The following table gives the maximum atomic spin moment and density of states near the Fermi level for 10 crystals that contain vanadium. Every entry is the result of an r2SCAN+D3(BJ) calculation performed with VASP.

```json
[
  {"crystal": "VSnSe4", "structure": "P2/m", "max. spin moment of an atom (μB)": 1.5, "DOS within 0.2 eV of the Fermi level (states/eV per atom)": 0.53},
  {"crystal": "VReTe2S2", "structure": "P-6m2", "max. spin moment of an atom (μB)": 1.1, "DOS within 0.2 eV of the Fermi level (states/eV per atom)": 0.33},
  {"crystal": "VSnSe2S2", "structure": "Pm", "max. spin moment of an atom (μB)": 1.3, "DOS within 0.2 eV of the Fermi level (states/eV per atom)": 0.40},
  {"crystal": "VTe2", "structure": "P6_3/mmc", "max. spin moment of an atom (μB)": 1.2, "DOS within 0.2 eV of the Fermi level (states/eV per atom)": 0.17},
  {"crystal": "VP2S6", "structure": "R3", "max. spin moment of an atom (μB)": 1.4, "DOS within 0.2 eV of the Fermi level (states/eV per atom)": 0.33},
  {"crystal": "VPt2Te3Se3", "structure": "P3m1", "max. spin moment of an atom (μB)": 2.0, "DOS within 0.2 eV of the Fermi level (states/eV per atom)": 0.39},
  {"crystal": "VPtTe2S2", "structure": "P2/m", "max. spin moment of an atom (μB)": 1.7, "DOS within 0.2 eV of the Fermi level (states/eV per atom)": 0.39},
  {"crystal": "VTe2", "structure": "CdI2 type", "max. spin moment of an atom (μB)": 1.6, "DOS within 0.2 eV of the Fermi level (states/eV per atom)": 0.74},
  {"crystal": "VSnSe2S2", "structure": "P3m1", "max. spin moment of an atom (μB)": 1.4, "DOS within 0.2 eV of the Fermi level (states/eV per atom)": 0.32},
  {"crystal": "VS2", "structure": "P6_3/mmc", "max. spin moment of an atom (μB)": 1.0, "DOS within 0.2 eV of the Fermi level (states/eV per atom)": 0.16}
]
```

I find that density of states near the Fermi level and maximum atomic spin moment tend to rise together: where the density of states near the Fermi level is higher, the maximum atomic spin moment is usually larger as well. A counterexample: VSnSe4 (density of states near the Fermi level 0.53 states/eV per atom, maximum atomic spin moment 1.5 μB) and VPt2Te3Se3 (density of states near the Fermi level 0.39 states/eV per atom, maximum atomic spin moment 2.0 μB). The density of states near the Fermi level of VSnSe4 is higher, yet its maximum atomic spin moment is smaller. No crystal in the table exceeds VTe2 (CdI2 type) in density of states near the Fermi level (0.74 states/eV per atom), and none falls below VS2 (0.16 states/eV per atom).